For 8 crystals of space group P2_1/m that contain carbon I computed the band gap and volume per atom with PBEsol. The calculations were carried out in Quantum ESPRESSO, and the table summarizes the results. Measured band gaps are usually larger than those calculated with PBEsol.

```
crystal    band gap (eV)  volume per atom (Å³)
Na2H3CO4F           5.08                  9.82
Ta3VC4              0.00                 10.45
ZrHfCN              0.00                 12.05
Ag2CO3              0.46                 12.33
Ta3NbC2             0.00                 13.67
LaCN2Cl             3.34                 15.54
BaCSNCl             3.91                 22.63
BaCSIN              3.28                 25.93
```

Across this set, the band gap does not follow the volume per atom in any clear way.